# Table of elastic constant C33 and density for crystals that contain arsenic

Table below has 7 crystals that contain arsenic. Columns: elastic constant C33 and density. All values calculated with optB88-vdW in SIESTA 5.4.2.

| crystal | structure | C33 (GPa) | density (g/cm³) |
|---|---|---|---|
| GaBAsP | R3m | 222 | 4.352 |
| Li2PbAsN | P4/mmm | 117 | 6.030 |
| BaAgAs | P-6m2 | 84 | 6.295 |
| Al3Sb2As | I-4m2 | 82 | 3.902 |
| GaInAs2 | P-4m2 | 80 | 5.159 |
| BaLiAs | P-6m2 | 79 | 4.451 |
| CdAsSe3 | R-3 | 37 | 5.437 |

The elastic constant C33 of GaBAsP is the highest here, 222 GPa. That of CdAsSe3 is the lowest, 37 GPa. Elastic constant C33 and density do not follow each other here in any clear way.